Elemental crystals: calculated density and volume per atom

The following table reports calculated density and volume per atom for 9 elemental crystals, obtained with revTPSS in VASP 6.6.1.

\begin{tabular}{lrrr}
\hline
crystal & structure & density (g/cm³) & volume per atom (Å³) \\
\hline
Sn & P6\_3/mmc & 5.59 & 35.23 \\
Te & C2/m & 6.66 & 31.79 \\
Hf & hcp & 13.68 & 21.67 \\
Si & diamond & 2.32 & 20.10 \\
Nb & hcp & 8.36 & 18.45 \\
Ge & I4\_1/amd & 6.82 & 17.68 \\
Au & bcc & 19.14 & 17.09 \\
Au & fcc & 19.19 & 17.04 \\
W & fcc & 18.95 & 16.11 \\
\hline
\end{tabular}

The density ranges from 2.32 g/cm³ for Si to 19.19 g/cm³ for Au (fcc). The volume per atom and the density are inversely correlated: where the volume per atom is larger, the density is usually lower.

This trend is not without exceptions. Te has a larger volume per atom than Si (31.79 Å³ against 20.10 Å³), yet its density is higher (6.66 g/cm³ against 2.32 g/cm³). Although the atoms in Te occupy more room than those in Si, the mean atomic mass of Te is higher, at 127.60 u compared with 28.09 u. Density being mean atomic mass over volume per atom, this heavier mass is what makes Te the denser crystal. The same kind of exception also holds for Hf and Ge, where the volume per atom of Hf (21.67 Å³) is larger than that of Ge (17.68 Å³), although the density of Hf (13.68 g/cm³) is higher than the 6.82 g/cm³ of Ge. The higher density of Hf despite its larger volume per atom follows from its heavier atoms: their mean mass is 178.49 u, against 72.63 u for Ge. As density equals the mean atomic mass divided by the volume per atom, the larger mass outweighs the larger volume.